Crystals of four elements compared by Young's modulus, transverse speed of sound and mean nearest-neighbour distance

Calculated values only: Young's modulus, transverse speed of sound and mean nearest-neighbour distance of 9 crystals of four elements, obtained with VASP 6.6.1 at the PBEsol level. Calculations of this kind do not show whether all of these crystals can be made. Some exist only on paper.

```
crystal,Young's modulus (GPa),transverse speed of sound (km/s),mean nearest-neighbour distance (Å)
InCd2AuSe4 (I-42m),36.07,1.4,2.6021
NaSbTeSe (R3m),49.37,1.9,2.9534
ZnCd3TeS3 (R3m),49.67,1.9,2.4525
Ca3Ag3SbP2 (P-6),101.76,2.7,2.7729
Ca6SiSnO2 (Fm-3m),122.09,4.0,2.5575
CaMg2BiN (P4/mmm),127.93,3.1,2.4359
YScPt2Sb2 (P-4m2),145.68,2.4,2.7671
KLaSn2O6 (P4/mmm),221.72,3.7,2.1851
HfTiSn2O8 (C2/m),253.22,3.8,2.0042
```

The Young's modulus mostly runs against the mean nearest-neighbour distance here, with some exceptions. YScPt2Sb2 and ZnCd3TeS3 go against this: YScPt2Sb2 has the larger mean nearest-neighbour distance (2.7671 Å against 2.4525 Å), yet its Young's modulus is higher, 145.68 GPa against 49.67 GPa.